Calculated with PBEsol in the unnamed plane-wave code, the mean nearest-neighbour distance, work function and maximum atomic spin moment of 8 films that contain manganese are collected in the table below.

| crystal | crystal structure | film | mean nearest-neighbour distance (Å) | work function (eV) | max. spin moment of an atom (μB) |
|---|---|---|---|---|---|
| MnAl2Si(10-10) | P6_3/mmc | 6.9 Å | 2.4526 | 4.4 | 2.752 |
| Mn5Zn2Al3Co10(110) | – | 10 Å, Zn at the surface | 2.3890 | 4.8 | 2.968 |
| MnSe2(001) | Pa-3 | 8.7 Å | 2.3632 | 4.8 | 2.974 |
| KMnCoAs2(100) | I-4m2 | 7.6 Å | 2.4972 | 3.8 | 2.992 |
| Mn2Fe3Co5Ni5(010) | – | 9 Å, Mn at the surface | 2.4280 | 4.7 | 3.182 |
| MnCoSn(11-20) | P6_3/mmc | 8.6 Å | 2.5178 | 4.6 | 3.246 |
| VMnNiPd(110) | – | 8 Å, V at the surface | 2.4690 | 4.6 | 3.397 |
| MnSb(11-20) | NiAs type | 6.0 Å | 2.6582 | 4.4 | 3.415 |

Crystals with a larger mean nearest-neighbour distance mostly have a smaller work function. Compare MnCoSn(11-20) and MnAl2Si(10-10). Although the mean nearest-neighbour distance of MnCoSn(11-20) is larger (2.5178 Å against 2.4526 Å), its work function (4.6 eV) is larger than the 4.4 eV of MnAl2Si(10-10).